### Table of formation energy and band gap for crystals of space group R32 that contain indium

For 10 crystals of space group R32 that contain indium, the formation energy and band gap were calculated with PBE. The program used was GPAW. The table below shows the results. Unlike the other columns, the mean atomic mass is fixed by the formula and needs no calculation.

| crystal | mean atomic mass (u) | formation energy (eV/atom) | band gap (eV) |
|---|---|---|---|
| Zn5In | 74 | 0.07 | 0.00 |
| In5Sn | 115 | 0.02 | 0.00 |
| GaInTe3 | 113 | -0.17 | 0.00 |
| In7Te10 | 122 | -0.33 | 0.86 |
| GaInSe3 | 84 | -0.43 | 0.00 |
| AlInSe3 | 76 | -0.61 | 0.00 |
| InFeO3 | 44 | -1.32 | 0.89 |
| CeIn2PbO6 | 67 | -1.83 | 0.60 |
| ScIn3O6 | 49 | -2.02 | 2.00 |
| AlInO3 | 38 | -2.16 | 2.37 |

The formation energy and the band gap tend to move in opposite directions: a higher formation energy usually goes with a smaller band gap. The tendency does not hold for In7Te10 and AlInSe3. For In7Te10, the formation energy is -0.33 eV/atom and the band gap is 0.86 eV. For AlInSe3, they are -0.61 eV/atom and 0.00 eV. So In7Te10 has the higher formation energy but the larger band gap.